Table of mean nearest-neighbour distance and Young's modulus for crystals of space group Cmmm

This table covers 9 crystals of space group Cmmm. For each one it gives the mean nearest-neighbour distance and Young's modulus. We calculated these with PET-MAD-S 1.6, using UPET.

```
crystal    mean nearest-neighbour distance (Å)  Young's modulus (GPa)
Ag9AuBi2                                 2.932                     50
TaNb                                     2.861                     64
Al7Ag                                    2.820                    108
Zr3HfC2N2                                2.307                    378
W2MoS8O                                  2.266                    132
Ta2Nb2CN3                                2.161                    340
Ti3CN2                                   2.128                    412
LaWB4                                    2.060                    369
HfGeO4                                   1.927                    325
```

The mean nearest-neighbour distance and the Young's modulus tend to move in opposite directions. A crystal with a larger mean nearest-neighbour distance usually has a lower Young's modulus. An exception is Zr3HfC2N2. Its mean nearest-neighbour distance is larger than that of HfGeO4, at 2.307 Å against 1.927 Å. Its Young's modulus is higher, though, at 378 GPa against 325 GPa. In the table, the mean nearest-neighbour distance ranges from 1.927 Å for HfGeO4 to 2.932 Å for Ag9AuBi2. So Ag9AuBi2 has the largest mean nearest-neighbour distance and HfGeO4 the smallest mean nearest-neighbour distance.

We cannot tell from these calculations whether every crystal here can be made. Some are only on paper.